Calculated volume per atom, degree of spin polarisation near the Fermi level and net spin moment per atom of crystals of three elements

Here we look at 8 crystals of three elements. Their volume per atom, degree of spin polarisation near the Fermi level and net spin moment per atom, given in the table, come from calculations with r2SCAN carried out in the unnamed plane-wave code. Only the mean atomic mass does not stem from the calculations, since the formula already determines it.

| crystal | structure | volume per atom (Å³) | degree of spin polarisation (%) | net moment per atom (μB) | mean atomic mass (u) |
|---|---|---|---|---|---|
| GdYGe2 | Amm2 | 23.065 | 7.8 | 1.8 | 97.85 |
| Fe2Co3Ag3 | P4mm | 13.761 | 63.7 | 1.4 | 76.51 |
| CrIn2F4 | I4/mmm | 17.502 | 37.8 | 0.5 | 51.09 |
| NiAgO2 | P6_3/mmc | 11.313 | 100.0 | 0.2 | 49.64 |
| TiAl3Co4 | Im-3m | 11.754 | 93.7 | 0.1 | 45.57 |
| Sr2CrO4 | I4/mmm | 12.856 | 100.0 | 0.3 | 41.60 |
| TiCoF6 | Fm-3m | 14.446 | 100.0 | 0.4 | 27.60 |
| Al2CoB6 | R-3m | 8.242 | 35.0 | 0.2 | 19.75 |

The net spin moment per atom is largest for GdYGe2, at 1.8 μB, and smallest for TiAl3Co4, at 0.1 μB. There is a general tendency for the net spin moment per atom to be larger in crystals whose volume per atom is larger, even if not every pair follows it. TiAl3Co4 and Al2CoB6 go against this tendency. TiAl3Co4 has the larger volume per atom (11.754 Å³ against 8.242 Å³), yet its net spin moment per atom is smaller: 0.1 μB against 0.2 μB.